## Formation energy and lattice parameter a for a set of crystals of space group P6/mmm that contain germanium

The following values of the formation energy and lattice parameter a refer to 12 crystals of space group P6/mmm that contain germanium and were obtained from PET-OMat-S calculations performed with UPET.

| crystal | formation energy (eV/atom) | a (Å) |
|---|---|---|
| La2Zn3Pd4Ge3 | -0.6393 | 5.452 |
| La2Zn3Ni4Ge3 | -0.4324 | 5.362 |
| ScMn6Ge2Sn4 | -0.2379 | 5.312 |
| MgMn6Ge6 | -0.1907 | 5.154 |
| LuCo6Ge6 | -0.3502 | 5.075 |
| MgCo6Ge6 | -0.2220 | 5.069 |
| ScCo6Ge6 | -0.3537 | 5.054 |
| NiGe | -0.2253 | 4.999 |
| FeNiGe2 | -0.1773 | 4.986 |
| PtGe2 | 0.1893 | 4.630 |
| LaYGe4 | -0.5844 | 4.453 |
| YGe2 | -0.4986 | 4.441 |

Among the crystals listed, PtGe2 has the highest formation energy, at 0.1893 eV/atom, and La2Zn3Pd4Ge3 the lowest, at -0.6393 eV/atom. Comparing the lattice parameter a with the formation energy across the table reveals no evident trend. Separating the 3 crystals that contain lanthanum from the others gives mean formation energy values of -0.5520 eV/atom and -0.2296 eV/atom respectively.